The unnamed code was used to calculate the band gaps of 6 crystals of space group P3m1 with Hartree-Fock, and the results were entered in the table. Structural relaxation had been carried out earlier with a different method, r2SCAN. The column of mean atomic masses was obtained from the formulas, not from the calculations.

| crystal | band gap (eV) | mean atomic mass (u) |
|---|---|---|
| Al3GaIn2N6 | 8.913 | 39 |
| Al3GaIn2P6 | 7.457 | 47 |
| Al3GaIn2As6 | 6.783 | 69 |
| Al3GaIn2Sb6 | 5.763 | 93 |
| Al2In4Sb5P | 4.916 | 96 |
| Al2In4PN5 | 2.466 | 51 |

No crystal in the table exceeded Al3GaIn2N6 in band gap, which came to 8.913 eV, and none fell below Al2In4PN5, at 2.466 eV. Crystals with a higher mean atomic mass tended to have a smaller band gap. An exception was Al3GaIn2Sb6: its mean atomic mass of 93 u was higher than the 51 u of Al2In4PN5, yet its band gap, 5.763 eV, was larger than that of Al2In4PN5, 2.466 eV. Where a single element was replaced by the one below it in its group, the band gap decreased each time (Al3GaIn2N6 8.913 eV, Al3GaIn2P6 7.457 eV, Al3GaIn2As6 6.783 eV, Al3GaIn2Sb6 5.763 eV). For the 3 crystals that contain phosphorus, the mean band gap came to 4.946 eV. The remaining crystals averaged 7.153 eV.